# Mean nearest-neighbour distance and density in crystals of space group Cmcm, computed values

Below are mean nearest-neighbour distance and density for 9 crystals of space group Cmcm. All numbers come from revTPSS calculations run in VASP 6.6.1.

| crystal | mean nearest-neighbour distance (Å) | density (g/cm³) |
|---|---|---|
| MoB | 2.08 | 8.643 |
| Si | 2.34 | 2.156 |
| Zr3AlN | 2.39 | 6.037 |
| Zr3BiN | 2.43 | 8.828 |
| CaSi | 2.76 | 2.406 |
| AlSb | 2.80 | 5.422 |
| Sn | 2.83 | 5.188 |
| SrSi | 2.86 | 3.500 |
| TlI | 3.37 | 7.073 |

Between MoB (2.08 Å) and TlI (3.37 Å) lies the whole spread of mean nearest-neighbour distance in this table. Here the mean nearest-neighbour distance gives no useful hint about the density. Compare CaSi and AlSb. Their mean nearest-neighbour distances almost match (2.76 Å, 2.80 Å), while their densities differ clearly (2.406 g/cm³, 5.422 g/cm³).